### Defect formation energy and gap between filled and empty levels for point defects in crystals that contain fluorine

The table below lists the defect formation energy and gap between filled and empty levels of 12 point defects in crystals that contain fluorine, calculated at the PBE level with VASP.

```
crystal     crystal structure                                                                        defect  defect formation energy (eV)  gap between filled and empty levels (eV)
CdPtF6                    R-3                                             Pt interstitial, cell of 33 atoms                           2.9                                     1.080
Ca3PbF8                 Pm-3m                                           Pb-on-Ca antisite, cell of 24 atoms                           4.8                                     4.644
RbBe2BO3F2                R32                                                   B vacancy, cell of 35 atoms                          11.4                                     0.000
VF2                  P4_2/mnm                                              C interstitial, cell of 25 atoms                           2.4                                     0.000
NaSb3F10                 P6_3                                     F vacancy (site 2 of 4), cell of 27 atoms                           4.7                                     1.050
BaSn2PbF8                   –                              F vacancy (site 3 of 4), sheet, cell of 23 atoms                           5.0                                     0.219
CsCdF3       cubic perovskite                                                  Cs vacancy, cell of 39 atoms                           5.8                                     0.000
NiF2                 P4_2/mnm                                              H interstitial, cell of 25 atoms                           1.3                                     0.000
MgHgF4                   Cmmm  Hg-on-Mg antisite, −0.8% biaxial strain in the (100) plane, cell of 24 atoms                           6.6                                     1.708
TlBiF4                   P2_1                                           Tl-on-Bi antisite, cell of 24 atoms                           2.5                                     2.156
CrF3                     R-3c                                             Cr interstitial, cell of 33 atoms                          13.1                                     0.000
LiPF6                     R-3     Li interstitial, +3% biaxial strain in the (0001) plane, cell of 33 atoms                           0.1                                     0.806
```

The defect formation energy ranges from 0.1 eV for the Li interstitial in LiPF6 to 13.1 eV for the Cr interstitial in CrF3. No clear trend links gap between filled and empty levels with defect formation energy across these crystals.

Defect energies are given for neutral defects, with atoms exchanged with the pure elements.